The data cover 9 films that contain scandium. For each one the table gives the surface energy and ionisation energy. We calculated them with PBEsol, using the unnamed plane-wave code.

```
crystal           crystal structure    film  surface energy (J/m²)  ionisation energy (eV)
Sc2O3(100)                     C2/m  22.5 Å                  1.060                     6.5
ScZnGaO4(11-20)                 R3m   8.2 Å                  1.140                     5.9
ScN(001)                  rock salt   6.7 Å                  1.363                     3.5
YSc2InN4(100)                 I-4m2  11.6 Å                  1.056                     3.8
ScGaCu2O4(11-20)              P-3m1   4.6 Å                  1.117                     4.4
Sc2GaN3(100)                 Cmc2_1  10.7 Å                  1.582                     3.0
Y2ScInN4(010)                  C2/m   8.4 Å                  2.299                     3.5
ScTaO4(010)                    P2/c  11.3 Å                  0.944                     7.0
ScPdSb(110)            half-Heusler   4.4 Å                  1.311                     4.0
```

Sorting by surface energy roughly reverses the order by ionisation energy. Crystals with a higher surface energy mostly have a lower ionisation energy. Compare ScZnGaO4(11-20) and YSc2InN4(100). ScZnGaO4(11-20) has the higher surface energy, 1.140 J/m² against 1.056 J/m². But its ionisation energy is higher, 5.9 eV against 3.8 eV. Among these crystals, the surface energy of Y2ScInN4(010) is highest, at 2.299 J/m². The surface energy of ScTaO4(010) is lowest, at 0.944 J/m².